The table lists density of states near the Fermi level, lattice parameter a and maximum zone-centre phonon frequency without LO shift for 10 crystals with the rock-salt structure, calculated with PW91 in GPAW.

| crystal | DOS within 0.2 eV of the Fermi level (states/eV per atom) | a (Å) | max. phonon at Γ, no LO shift (cm⁻¹) |
|---|---|---|---|
| LaSe | 0.636 | 6.104 | 176.5 |
| ZrC | 0.153 | 4.701 | 413.8 |
| LaS | 0.584 | 5.882 | 252.7 |
| TaC | 0.323 | 4.479 | 537.7 |
| LaTe | 0.727 | 6.480 | 146.3 |
| BiTe | 0.804 | 6.489 | 92.8 |
| CeTe | 4.298 | 6.359 | 153.3 |
| NbC | 0.373 | 4.479 | 515.5 |
| TiC | 0.150 | 4.335 | 511.0 |
| MoC | 0.654 | 4.367 | 368.8 |

Lattice parameter a and maximum zone-centre phonon frequency without LO shift tend to move in opposite directions: where lattice parameter a is larger, maximum zone-centre phonon frequency without LO shift is usually lower. Compare TaC and TiC: lattice parameter a is 4.479 Å and 4.335 Å, maximum zone-centre phonon frequency without LO shift is 537.7 cm⁻¹ and 511.0 cm⁻¹. So TaC has the larger lattice parameter a but the higher maximum zone-centre phonon frequency without LO shift. Maximum zone-centre phonon frequency without LO shift is highest for TaC, at 537.7 cm⁻¹, and lowest for BiTe, at 92.8 cm⁻¹.